I ran RPBE calculations in VASP 6.6.1 for 10 crystals that contain magnesium and collected their band gaps in the table below. The geometries come from an earlier relaxation with PBEsol. I did not calculate the mean atomic mass. It is fixed by the formula of each crystal.

```
crystal            mean atomic mass (u)  band gap (eV)
MgSiN2 (Pna2_1)                    20.1          4.200
MgO (P6_3/mmc)                     20.2          3.532
Mg6SeSO4 (P-3m1)                   26.7          0.000
Mg5Zn3O8 (R3m)                     27.9          2.483
MgGeO3 (R-3)                       29.0          4.078
MgGeO3 (Cmcm)                      29.0          2.897
Mg4CoNi (C222)                     35.8          0.000
MgCo6Si6 (P6/mmm)                  42.0          0.000
Mg2CdAu (Heusler)                  89.5          0.000
MgAu2Sn2Pb (R3m)                  143.8          0.000
```

Mean band gap: 2.598 eV for the 5 crystals that contain oxygen, 0.840 eV for the others. On the whole, the mean atomic mass is lower where the band gap is larger. An exception is MgGeO3 (R-3): its band gap is larger than that of Mg6SeSO4 (4.078 eV against 0.000 eV), yet its mean atomic mass is higher (29.0 u against 26.7 u).